The data set contains 7 point defects in crystals that contain sulfur. For each, the outward shift of the neighbours, gap between filled and empty levels and maximum shift of a host atom were calculated with PBEsol, using VASP 6.6.1.

| crystal | crystal structure | defect | mean outward shift of neighbours (Å) | gap between filled and empty levels (eV) | max. shift of a host atom (Å) |
|---|---|---|---|---|---|
| Mg6SeS5 | P3m1 | S vacancy (site 2 of 5), cell of 35 atoms | -0.2 | 1.890 | 0.265 |
| SnSeS | R3m | Se-on-Sn antisite (site 2 of 2), cell of 24 atoms | 0.0 | 0.431 | 0.059 |
| Cd6Te3Se2S | P3m1 | Se-on-Te antisite (site 3 of 3), cell of 36 atoms | -0.1 | 0.073 | 0.137 |
| Cu2ZnSnS4 | I-42m | Sn vacancy, cell of 31 atoms | -0.2 | 0.000 | 0.169 |
| SrLuCuS3 | Cmcm | Cu vacancy, cell of 35 atoms | 0.1 | 0.000 | 0.072 |
| Sn2Pb3Se2S3 | R3m | Pb vacancy (site 2 of 3), cell of 29 atoms | 0.1 | 0.000 | 0.228 |
| Cu8SO3 | P-42m | S-on-Cu antisite (next to 2 O), cell of 24 atoms | 0.1 | 0.000 | 0.800 |

In this table, the gap between filled and empty levels and the maximum shift of a host atom show no clear relation. The S-on-Cu antisite in Cu8SO3 shows the largest maximum shift of a host atom in the set, 0.800 Å, while the Se-on-Sn antisite in SnSeS shows the smallest, 0.059 Å.